The table below lists the band gaps of 6 crystals of space group Pc, as calculated with MS2 in GPAW 26.7.0. The calculations use structures that had previously been relaxed with PBEsol. Of the quantities listed, only the mean atomic mass is obtained from the formula rather than from the calculations.

| crystal | mean atomic mass (u) | band gap (eV) |
|---|---|---|
| HfWO4 | 71.1 | 0.00 |
| HfMoO4 | 56.4 | 0.00 |
| Ga2Cu2SeS3 | 55.2 | 0.90 |
| Ga3AlAs4 | 67.0 | 1.14 |
| TaAsO4 | 53.3 | 2.81 |
| NaLiB2O4 | 14.4 | 5.29 |

As the band gap increases, the mean atomic mass mostly decreases. Compare Ga3AlAs4 with HfMoO4. The band gap is larger for Ga3AlAs4 (1.14 eV, against 0.00 eV), while the mean atomic mass of Ga3AlAs4 is higher (67.0 u, against 56.4 u).